This entry records distance to the site's neighbours and change in volume per atom of 11 point defects in crystals that contain selenium. The values were calculated with PBE+D3(BJ), using Quantum ESPRESSO 7.5.

| crystal | crystal structure | defect | mean distance to neighbours (Å) | change in volume (%) |
|---|---|---|---|---|
| SeO2 | Pmc2_1 | P-doped, cell of 24 atoms | 2.29 | 5.57 |
| Ga4TeSe2S | P3m1 | 25% P | 2.30 | −1.99 |
| Pb2Se2C | I-4m2 | As-doped, cell of 25 atoms | 2.79 | 3.55 |
| Sb2Se3 | R-3m | I-doped, cell of 35 atoms | 3.20 | 2.21 |
| Bi3Se4 | R-3m | 25% S | 2.96 | −2.85 |
| GaIn3TeSe3 | P3m1 | 16.7% As | 2.61 | −0.68 |
| BiSb3Se6 | R3m | 16.7% P | 2.71 | −4.85 |
| Se | P3_121 | 3.7% Sb | 2.65 | 1.33 |
| GaInSe2 | P6_3mc | 6.25% P, −1.5% biaxial strain in the (0001) plane | 2.34 | −1.47 |
| InSe | R3m | Ga-doped, cell of 28 atoms | 2.52 | −1.18 |
| SnSeS | P6_3mc | Sb-doped, +1.6% biaxial strain in the (0001) plane, cell of 24 atoms | 2.70 | −1.29 |

The change in volume per atom and the distance to the site's neighbours did not follow each other in any clear way here. At the top of the range in change in volume per atom stood P-doped SeO2 with 5.57 %, and at the bottom BiSb3Se6 with 16.7% P with −4.85 %.